The change in volume per atom and gap between filled and empty levels of point defects in crystals that contain oxygen from calculation

Table 1 lists the change in volume per atom and gap between filled and empty levels of 11 point defects in crystals that contain oxygen. I calculated all values with r2SCAN in the unnamed plane-wave code.

| crystal | crystal structure | defect | change in volume (%) | gap between filled and empty levels (eV) |
|---|---|---|---|---|
| Ba3MoO6 | C2/m | Sr-doped, cell of 40 atoms | -1.653 | 2.40 |
| Bi2O3 | P31c | Ge-doped, cell of 40 atoms | 0.523 | 1.16 |
| BaZn2O3 | Immm | 25% In | 7.355 | 0.00 |
| Li3BiO4 | P2/c | 12.5% F | 5.122 | 0.00 |
| Mg2ZnCdO4 | P4/mmm | P-doped, cell of 32 atoms | 4.749 | 0.00 |
| PbO2 | rutile | 6.25% C | 2.387 | 0.00 |
| SiO2 | P4_12_12 | P-doped, cell of 48 atoms | 0.999 | 0.00 |
| LaAsO4 | I4_1/a | Ge-doped, cell of 24 atoms | 0.642 | 0.00 |
| Mg2GeO4 | spinel | Ga-doped, cell of 56 atoms | 0.560 | 0.00 |
| LiNbO3 | R3c | K-doped, cell of 40 atoms | 5.094 | 3.68 |
| Sr2SnO4 | Cmce | S-doped, cell of 28 atoms | 5.689 | 2.73 |

Knowing the change in volume per atom of a crystal here gives no clear indication of its gap between filled and empty levels. The change in volume per atom ranges from -1.653 % for Sr-doped Ba3MoO6 to 7.355 % for BaZn2O3 with 25% In. A similar change in volume per atom does not imply a similar gap between filled and empty levels here. The change in volume per atom of Li3BiO4 with 12.5% F is 5.122 % and that of K-doped LiNbO3 is 5.094 %, but their gaps between filled and empty levels are 0.00 eV and 3.68 eV.